Here we give the maximum gap near the Fermi level and defect formation energy for 7 point defects in crystals that contain iodine. These are calculated values, obtained with LDA in VASP.

```
crystal	crystal structure	defect	max. gap near the Fermi level (eV)	defect formation energy (eV)
Sr4SiIBr3	P-43m	Br-on-Si antisite, cell of 36 atoms	0.3	-2.7
Ba4ICl7	Pm	H interstitial, cell of 25 atoms	1.5	2.1
NaIO4	I4_1/a	Na vacancy, cell of 23 atoms	1.6	6.2
La2I3Cl3	Amm2	O interstitial, cell of 25 atoms	1.6	-1.0
CsICl2	R-3m	Cl-on-I antisite, cell of 32 atoms	1.7	0.6
Ba2I2O	Ibam	Li interstitial, cell of 31 atoms	2.6	1.0
RbKIBr	R3m	Rb-on-K antisite, cell of 28 atoms	3.7	0.0
```

No clear relation between maximum gap near the Fermi level and defect formation energy shows up in this table. Of all the crystals in the table, the Rb-on-K antisite in RbKIBr has the largest maximum gap near the Fermi level (3.7 eV) and the Br-on-Si antisite in Sr4SiIBr3 has the smallest maximum gap near the Fermi level (0.3 eV). Each defect is neutral, and its energy is for atoms exchanged with the pure elements.